Maximum atomic spin moment and degree of spin polarisation near the Fermi level of crystals that contain tin: Calculated Values

For 8 crystals that contain tin, the maximum atomic spin moment and degree of spin polarisation near the Fermi level were calculated with LDA using CP2K, and the table gives the results. All calculations use structures previously relaxed with PBE+D3(BJ). Unlike the other columns, the mean atomic mass follows directly from the formula.

```
crystal    structure  max. spin moment of an atom (μB)  degree of spin polarisation (%)  mean atomic mass (u)
VSnSe4          C2/m                              0.90                            31.93                    81
VSn2Se3S3         Cm                              0.70                            31.99                    69
VSnSe4          P2/m                              0.93                            37.37                    81
VSnSeS3           Cm                              0.81                            38.52                    57
VSnSe4         P-3m1                              1.55                            67.93                    81
VSn2Se3S3       P3m1                              1.44                            68.58                    69
VSnSeS3         P3m1                              1.32                            82.19                    57
VSn2S6         P-3m1                              1.39                            84.25                    53
```

As the degree of spin polarisation near the Fermi level increases, the mean atomic mass mostly decreases. The tendency fails for VSnSe4 (P-3m1) and VSn2Se3S3 (Cm). Although VSnSe4 (P-3m1) has the higher degree of spin polarisation near the Fermi level, 67.93 % against 31.99 %, its mean atomic mass of 81 u is higher than the 69 u of VSn2Se3S3 (Cm). The comparison of VSn2Se3S3 (P3m1) with VSnSeS3 (Cm) gives one more exception. Although VSn2Se3S3 (P3m1) has the higher degree of spin polarisation near the Fermi level (68.58 % against 38.52 %), its mean atomic mass is higher than that of VSnSeS3 (Cm) (69 u against 57 u). VSn2S6 has the highest degree of spin polarisation near the Fermi level, 84.25 %, while VSnSe4 (C2/m) has the lowest, 31.93 %.